Calculations with MACE-MPA-0 in MACE supply the longitudinal speed of sound, elastic constant C33 and elastic constant C12 of 10 crystals of space group R3m, and these values make up the table below.

| crystal | longitudinal speed of sound (km/s) | C33 (GPa) | C12 (GPa) |
|---|---|---|---|
| ZrTi2NbN4 | 8.1 | 380.7 | 173.13 |
| ZrHfCO | 6.0 | 386.9 | 149.44 |
| Ti4VCN4 | 9.2 | 442.6 | 131.41 |
| Sc2GaIn2N5 | 6.8 | 336.8 | 123.79 |
| MgAlInO4 | 7.2 | 257.4 | 119.44 |
| NiCu2Ag | 4.5 | 204.9 | 100.37 |
| LaScCO | 5.8 | 251.7 | 56.96 |
| Mg2Zn2CdS5 | 5.1 | 106.7 | 43.07 |
| CdSnPb2Se4 | 3.1 | 67.4 | 38.24 |
| InCdSbS | 3.6 | 84.0 | 32.25 |

In most cases, the crystals whose elastic constant C33 is higher are also those whose longitudinal speed of sound is higher. One exception is ZrHfCO. Its elastic constant C33 of 386.9 GPa exceeds the 257.4 GPa of MgAlInO4, while its longitudinal speed of sound, at 6.0 km/s, is lower than that of MgAlInO4, at 7.2 km/s. The highest longitudinal speed of sound in the table belongs to Ti4VCN4 (9.2 km/s), the lowest to CdSnPb2Se4 (3.1 km/s).